I used GPAW with TASK to calculate the minimum direct gap and effective electron mass of 12 crystals that contain oxygen. The table collects the results. All calculations start from structures that I relaxed earlier with HSE06.

\begin{tabular}{lrr}
\hline
crystal & minimum direct gap (eV) & electron mass (mₑ) \\
\hline
CaSiO3 (cubic perovskite) & 7.436 & 0.4 \\
HfO2 (P4\_2/nmc) & 6.074 & 0.9 \\
SrSiO3 (cubic perovskite) & 5.959 & 0.4 \\
Sr3CaO4 (Pm-3m) & 4.953 & 0.6 \\
Ba2TaAlO6 (Fm-3m) & 4.715 & 0.9 \\
SrO (CsCl type) & 4.362 & 0.5 \\
BaO2 (I4/mmm) & 3.747 & 0.5 \\
LuScV2O8 (I-4m2) & 3.706 & 1.2 \\
NbTlO4 (P2/c) & 3.239 & 0.9 \\
Ba2TaAsO6 (Fm-3m) & 2.941 & 0.8 \\
SnO2 (rutile) & 2.803 & 0.3 \\
ZnO (wurtzite) & 2.039 & 0.2 \\
\hline
\end{tabular}

Of the crystals listed, CaSiO3 has the largest minimum direct gap (7.436 eV) and ZnO the smallest minimum direct gap (2.039 eV). I see no clear relation between the effective electron mass and the minimum direct gap in this table.